# Computed transverse speed of sound, Poisson's ratio and longitudinal speed of sound of crystals of space group Im-3m that contain silicon

Each of the 6 crystals of space group Im-3m that contain silicon in the table has been treated with PBEsol in VASP 6.6.1, and the transverse speed of sound, Poisson's ratio and longitudinal speed of sound given there are the results of these calculations.

| crystal | transverse speed of sound (km/s) | Poisson's ratio | longitudinal speed of sound (km/s) |
|---|---|---|---|
| AlRu4Si3 | 3.786 | 0.30 | 7.07 |
| Al3Ru4Si | 3.871 | 0.28 | 6.98 |
| Ru3OsSi4 | 3.499 | 0.31 | 6.69 |
| Ca12Si3SnO4 | 4.160 | 0.18 | 6.66 |
| RuOs3Si4 | 3.240 | 0.31 | 6.14 |
| Ca12SiSn3O4 | 3.721 | 0.18 | 5.95 |

Where the Poisson's ratio is higher, the transverse speed of sound is usually lower. The tendency is not without exceptions. Thus Al3Ru4Si has a higher Poisson's ratio than Ca12SiSn3O4 (0.28 against 0.18), yet its transverse speed of sound is higher: 3.871 km/s compared with 3.721 km/s.